# Calculated net spin moment per atom and volume per atom for crystals that contain silicon

Calculated data: net spin moment per atom and volume per atom of 11 crystals that contain silicon. Method: PBE+U. Program: VASP.

```
crystal               net moment per atom (μB)  volume per atom (Å³)
Eu2Zn5Si3 (P4mm)                         1.410                  19.0
Gd2Pd7Si3 (P6/mmm)                       1.215                  17.6
Gd2Mo3Si4 (P2_1/c)                       1.553                  17.2
K3NiSi2O7 (P6_3/mmc)                     0.231                  14.7
ZrMnSiO5 (P-1)                           0.000                  13.4
Na2NiSi2O6 (Fdd2)                        0.182                  13.2
BaGdSi4N7 (P6_3mc)                       0.538                  12.5
CaV2SiO6 (C2)                            0.400                  12.1
MnSiO3 (C2/c)                            0.000                  12.1
LiFeSi2O6 (C2/c)                         0.000                  10.8
Co2SiO4 (P2_1/c)                         0.000                  10.8
```

The volume per atom follows the net spin moment per atom in most cases. A larger net spin moment per atom tends to mean a larger volume per atom. An example that breaks the trend is CaV2SiO6, whose net spin moment per atom of 0.400 μB is larger than the 0.000 μB of ZrMnSiO5, but whose volume per atom of 12.1 Å³ is smaller than the 13.4 Å³ of ZrMnSiO5.

A further case runs against the trend. BaGdSi4N7 has a larger net spin moment per atom than K3NiSi2O7 (0.538 μB and 0.231 μB). Even so, the volume per atom of BaGdSi4N7 is smaller than that of K3NiSi2O7 (12.5 Å³ and 14.7 Å³). Mean volume per atom: 12.4 Å³ for the 7 crystals that contain oxygen, 16.6 Å³ for the rest.